For 10 crystals that contain palladium, the following table gives the maximum atomic spin moment, maximum atomic orbital moment and density of states near the Fermi level. These values come from calculations with PBEsol+SOC, carried out in VASP. Before these calculations, the crystal structures had been relaxed with a different method, namely PBEsol.

| crystal | structure | max. spin moment of an atom (μB) | max. orbital moment of an atom (μB) | DOS within 0.2 eV of the Fermi level (states/eV per atom) |
|---|---|---|---|---|
| MnInPd2 | Heusler | 3.9 | 0.012 | 0.5 |
| Mn2PdPt | Pmmm | 3.8 | 0.067 | 0.5 |
| FeCoPdPt | Pmmm | 3.0 | 0.091 | 0.7 |
| Mn4Co3Pd | P4/mmm | 3.4 | 0.044 | 0.8 |
| VPd3 | I4/mmm | 0.4 | 0.007 | 0.8 |
| FeCo2Pd | P4/mmm | 2.8 | 0.086 | 0.9 |
| Co6NiPd | Pmm2 | 1.7 | 0.074 | 1.0 |
| Fe2Ni2Pd5Si | P4/mmm | 2.9 | 0.087 | 1.1 |
| CoPd | Pmma | 1.9 | 0.088 | 1.1 |
| Co6PdRu | Pmm2 | 1.7 | 0.072 | 1.1 |

As a tendency, the crystals whose maximum atomic spin moment is larger show a lower density of states near the Fermi level, even if a few do not fit. Fe2Ni2Pd5Si and VPd3 run against this tendency. Fe2Ni2Pd5Si has the larger maximum atomic spin moment (2.9 μB against 0.4 μB), while its density of states near the Fermi level of 1.1 states/eV per atom is higher than the 0.8 states/eV per atom of VPd3. Grouping the table in two, the 3 crystals that contain manganese reach a mean density of states near the Fermi level of 0.6 states/eV per atom, and the other crystals one of 1.0 states/eV per atom.